## Crystals that contain iodine compared by band gaps

Calculations with PBEsol, run in GPAW 26.7.0, supplied the band gaps of the 7 crystals that contain iodine collected in the table below. The geometry of each crystal came from an earlier relaxation with rev-vdW-DF2, a method other than the one used for the values here. Unlike the other columns, the mean atomic mass needs no calculation of this kind, since it comes straight from the formula.

```
crystal      structure  band gap (eV)  mean atomic mass (u)
PbIBr             P3m1            2.3                   138
SrPbPI             R3m            1.5                   113
InI               Cmcm            1.1                   121
Ge2SbS2I3         Cmcm            0.7                    89
SeSI4             Cmmm            0.6                   103
Cd2Si2Sb3I3         Cm            0.0                   103
CoNiPI            P3m1            0.0                    69
```

There is a general trend linking the two properties. Crystals whose band gap is larger mostly have a mean atomic mass that is higher too. The trend does not always hold. Ge2SbS2I3 has a larger band gap than Cd2Si2Sb3I3 (0.7 eV against 0.0 eV), yet its mean atomic mass is lower: 89 u compared with 103 u.